### Crystals that contain osmium compared by Poisson's ratio and entropy at 298 K

Below are calculated values of Poisson's ratio and entropy at 298 K for 9 crystals that contain osmium. The calculations used PBEsol in VASP.

| crystal | structure | Poisson's ratio | entropy at 298 K (J/(K·mol of atoms)) |
|---|---|---|---|
| ScOs2 | P6_3/mmc | 0.3783 | 35.7 |
| Nb3Os | Pm-3n | 0.3260 | 32.1 |
| YOs2Si2 | I4/mmm | 0.2910 | 28.3 |
| AlOs | CsCl type | 0.2828 | 27.7 |
| Al2CoOs | P4/mmm | 0.2694 | 25.1 |
| Al8Ru3Os | Immm | 0.2075 | 22.4 |
| OsS2 | Pnnm | 0.2291 | 20.5 |
| LiOsO3 | R3c | 0.2814 | 17.6 |
| OsB2 | P6_3/mmc | 0.2635 | 14.7 |

The Poisson's ratio ranges from 0.2075 for Al8Ru3Os to 0.3783 for ScOs2. The entropy at 298 K and the Poisson's ratio tend to rise together. Some crystals do not follow this. Al8Ru3Os and LiOsO3 do not fit the tendency. The entropy at 298 K is 22.4 J/(K·mol of atoms) for Al8Ru3Os and 17.6 J/(K·mol of atoms) for LiOsO3. The Poisson's ratio is 0.2075 for Al8Ru3Os and 0.2814 for LiOsO3, so the Poisson's ratio of Al8Ru3Os is lower.